Below are the volume per atom, formation energy and density of 9 crystals that contain carbon. The calculations used PET-MAD-S 1.6 as implemented in UPET.

```
crystal,volume per atom (Å³),formation energy (eV/atom),density (g/cm³)
Hg2C (antifluorite),18.17,1.6216,12.6
SnC (Pnnm),16.09,0.8175,6.7
WC (wurtzite),12.54,0.4244,13.0
Si4Ge3C (Cm),18.14,0.2439,3.9
NbV2C3 (Immm),9.84,-0.5860,6.5
Mg2ZnC3N6 (C2/m),10.77,-0.5958,3.0
YHfC2 (R-3m),14.28,-0.6142,8.5
Nb4C3N (Pm-3m),11.28,-0.8036,7.8
TiVC2 (R-3m),9.56,-0.8291,5.3
```

Crystals with a larger volume per atom mostly have a higher formation energy as well. YHfC2 and NbV2C3 run counter to this tendency. The volume per atom of YHfC2 (14.28 Å³) exceeds that of NbV2C3 (9.84 Å³), whereas the formation energy of YHfC2 (-0.6142 eV/atom) is lower than that of NbV2C3 (-0.5860 eV/atom). The volume per atom hardly separates Hg2C (18.17 Å³) from Si4Ge3C (18.14 Å³). Their formation energies, 1.6216 eV/atom and 0.2439 eV/atom, are clearly apart.